# Results for crystals of space group R3m: density and minimum optical phonon frequency

With the unnamed code, the density and minimum optical phonon frequency were computed at the r2SCAN level for 8 crystals of space group R3m, which are collected in the following table.

```
crystal,density (g/cm³),min. optical phonon at Γ (cm⁻¹)
Cd5Te4Se,5.6,21.28
Si7C,2.4,99.28
Al2In3Sb5,5.1,28.10
ZnBe3Te2S2,4.3,58.63
GaIn3As4,5.5,37.72
SiGe,3.9,97.01
VGa3O7,4.7,36.96
Si7Sn,3.0,64.85
```

For most crystals in the table, a higher density is accompanied by a lower minimum optical phonon frequency. An exception to this tendency is GaIn3As4: its density is higher than that of Al2In3Sb5 (5.5 g/cm³ against 5.1 g/cm³), yet its minimum optical phonon frequency is higher (37.72 cm⁻¹ against 28.10 cm⁻¹). At the upper end of the range of minimum optical phonon frequency lies Si7C with 99.28 cm⁻¹. At the lower end lies Cd5Te4Se with 21.28 cm⁻¹.